### Ionisation energy, electron affinity, surface energy and band gap for films that contain platinum

Here we collect 6 films that contain platinum. For each one the table gives the ionisation energy, electron affinity, surface energy and band gap, calculated with PBEsol using VASP 6.6.1.

| crystal | crystal structure | film | ionisation energy (eV) | electron affinity (eV) | surface energy (J/m²) | band gap (eV) |
|---|---|---|---|---|---|---|
| K2PtH4(100) | I4/mmm | 11.4 Å | 4.932 | 2.4 | 0.246 | 2.5 |
| Cs2PtBr6(110) | Fm-3m | 15.0 Å | 6.343 | 5.0 | 0.107 | 1.3 |
| PtS2(001) | Pnnm | 7.4 Å | 4.730 | 4.4 | 0.201 | 0.3 |
| PtS(101) | P4_2/mmc | 12.1 Å | 5.385 | 4.9 | 0.906 | 0.4 |
| PdPtTe4(010) | P2_1/c | 6.8 Å | 4.895 | 4.7 | 0.341 | 0.2 |
| TiPtGe(110) | half-Heusler | 12.5 Å | 4.362 | 4.2 | 2.150 | 0.2 |

Cs2PtBr6(110) comes out on top in electron affinity, at 5.0 eV, while K2PtH4(100) sits at the bottom with 2.4 eV. If you compare pairs of crystals, the one with the larger electron affinity mostly also has the higher ionisation energy. Not every pair follows this. For PtS2(001) the electron affinity is 4.4 eV and the ionisation energy is 4.730 eV. For K2PtH4(100) they are 2.4 eV and 4.932 eV. So the larger electron affinity here comes with the lower ionisation energy.